**Crystals of space group P-43m that contain selenium: calculated band gap, density and volume per atom**

We calculated the band gap, density and volume per atom of 9 crystals of space group P-43m that contain selenium with PBE in the unnamed code. The table gives the values. The mean atomic mass was derived from the formula of each crystal rather than calculated.

| crystal | band gap (eV) | mean atomic mass (u) | density (g/cm³) | volume per atom (Å³) |
|---|---|---|---|---|
| Zn4SeS3 | 1.73 | 54.58 | 4.322 | 21.0 |
| Mg3CdSe4 | 1.94 | 62.65 | 3.769 | 27.6 |
| Zn3BeSe4 | 1.76 | 65.13 | 4.948 | 21.9 |
| Zn4Se3S | 1.32 | 66.31 | 4.862 | 22.6 |
| TiMoSe4 | 0.00 | 76.62 | 4.574 | 27.8 |
| Cd4SeS3 | 0.87 | 78.10 | 4.822 | 26.9 |
| SnSe4 | 0.00 | 86.92 | 5.379 | 26.8 |
| Cd3HgSe4 | 0.10 | 106.71 | 5.914 | 30.0 |
| CdHg3Se4 | 0.00 | 128.76 | 7.025 | 30.4 |

In this set, the volume per atom was largest for CdHg3Se4, with 30.4 Å³, and smallest for Zn4SeS3, with 21.0 Å³. Across the table, the mean atomic mass was generally higher for crystals whose volume per atom was larger. Against this tendency, Mg3CdSe4 had a larger volume per atom than Zn4Se3S (27.6 Å³ against 22.6 Å³) but a mean atomic mass that was lower (62.65 u against 66.31 u). Splitting the table gave a mean volume per atom of 21.8 Å³ for the 3 crystals that contain zinc and of 28.2 Å³ for the rest.